Effective hole mass and volume per atom across a set of crystals of four elements

Calculated values of effective hole mass and volume per atom for 18 crystals of four elements are collected in the table. The calculations used LDA in SIESTA 5.4.2. Keep in mind that volumes from LDA are usually slightly too small, so the densities are slightly too high.

\begin{tabular}{lrrr}
\hline
crystal & structure & hole mass (mₑ) & volume per atom (Å³) \\
\hline
Mo4Te4SeS3 & Pm & 1.596 & 21.348 \\
Na2TaNbO6 & P4/m & 1.612 & 11.535 \\
ScBiSb2Te6 & Pm & 0.102 & 31.088 \\
MgMnTeSe & Pmm2 & 0.364 & 27.925 \\
Ge3SnSe3S & Pm & 0.287 & 22.514 \\
Al3SbAsP & P3m1 & 0.247 & 23.743 \\
GaCuSeS & Cc & 0.259 & 19.510 \\
BaCa3Zr4O12 & P-42m & 0.938 & 13.101 \\
CaMg2BiP & P3m1 & 0.217 & 24.437 \\
Ga4TeSe2S & R3m & 0.207 & 24.358 \\
Ti4PdPt3Sn4 & P-43m & 0.801 & 19.040 \\
MgZn3HgS5 & R3m & 0.463 & 20.849 \\
WMoSe2S2 & P-6m2 & 0.715 & 18.285 \\
AlSiPS & P3m1 & 0.439 & 20.538 \\
Al2GaInO6 & P-3m1 & 1.404 & 10.031 \\
Li6IBrCl4 & Cmmm & 0.737 & 17.985 \\
Li2Be2GeS & P4mm & 0.529 & 13.250 \\
HfSiGe2O8 & Cmm2 & 1.520 & 9.657 \\
\hline
\end{tabular}

At the top of the range, ScBiSb2Te6 reaches a volume per atom of 31.088 Å³. At the bottom stands HfSiGe2O8 with 9.657 Å³. On the whole, the crystals with a larger volume per atom are those with a smaller effective hole mass, with some exceptions. Compare Mo4Te4SeS3 with Li2Be2GeS: Mo4Te4SeS3 has the larger volume per atom, 21.348 Å³ against 13.250 Å³, and still its effective hole mass (1.596 mₑ) is larger than that of Li2Be2GeS (0.529 mₑ). On average, the volume per atom is 11.081 Å³ for the 4 crystals that contain oxygen and 21.776 Å³ for the others.